This table holds 8 crystals of space group Pm-3m that contain arsenic. Its columns give the mean nearest-neighbour distance and shear modulus. All values came from PET-MAD-S 1.6 calculations in UPET.

```
crystal	mean nearest-neighbour distance (Å)	shear modulus (GPa)
La4SbAs3	3.1308	40.0
Ca3AsBr3	2.9625	24.9
Ca3AsCl3	2.8744	27.8
ThSc3As4	2.8432	59.6
As	2.7125	27.8
Mg3GaAs	2.7013	15.1
Ga3AlAs4	2.6557	38.4
GaAl3As4	2.6424	45.5
```

The mean nearest-neighbour distance ranged from 2.6424 Å for GaAl3As4 to 3.1308 Å for La4SbAs3. Knowing the mean nearest-neighbour distance did not help to predict the shear modulus here. The two were not clearly related.